### Point defects in crystals that contain gallium and their distance to the site's neighbours, substitution energy and change in volume per atom

Listed here are 11 point defects in crystals that contain gallium with their distance to the site's neighbours, substitution energy and change in volume per atom, each obtained from a PBEsol calculation in VASP 6.6.1.

| crystal | crystal structure | defect | mean distance to neighbours (Å) | substitution energy (eV) | change in volume (%) |
|---|---|---|---|---|---|
| Al2Ga3InN6 | P-4m2 | Pb-doped, cell of 48 atoms | 2.23 | 2.4 | 1.02 |
| AlGa2In3N6 | P3m1 | Ge-doped, cell of 36 atoms | 1.87 | -0.6 | -1.66 |
| AlGaSbAs | R3m | Se-doped, cell of 28 atoms | 2.56 | -0.2 | -0.79 |
| GaCo3SnS2 | R-3m | Zn-doped, cell of 28 atoms | 2.68 | 0.5 | 0.05 |
| Ga4As3N | P-43m | P-doped, cell of 32 atoms | 2.35 | -0.3 | -0.75 |
| Li2GaIr | F-43m | Si-doped, cell of 32 atoms | 2.50 | -0.7 | -0.82 |
| V3Ga3N8 | Pm | C-doped, cell of 28 atoms | 1.93 | 3.4 | 0.47 |
| GaInCu2O4 | P-3m1 | Cd-doped, cell of 32 atoms | 2.23 | 1.9 | 0.22 |
| GaInSbAs | P3m1 | Zn-doped, cell of 36 atoms | 2.56 | 0.5 | -0.54 |
| Ga4As2PN | I-4 | C-doped, cell of 32 atoms | 1.99 | 2.2 | 0.35 |
| GaInAs2 | R3m | P-doped, cell of 28 atoms | 2.48 | -0.1 | -0.81 |

Looking across the table, change in volume per atom and substitution energy tend to rise together, although the trend is not strict. The trend does not hold for P-doped Ga4As3N and P-doped GaInAs2. Although P-doped Ga4As3N has the larger change in volume per atom (-0.75 % against -0.81 %), its substitution energy is lower: -0.3 eV against -0.1 eV. Among these crystals, C-doped V3Ga3N8 has the highest substitution energy (3.4 eV) and Si-doped Li2GaIr the lowest (-0.7 eV).

The defects are neutral, and their energies are for atoms exchanged with the pure elements.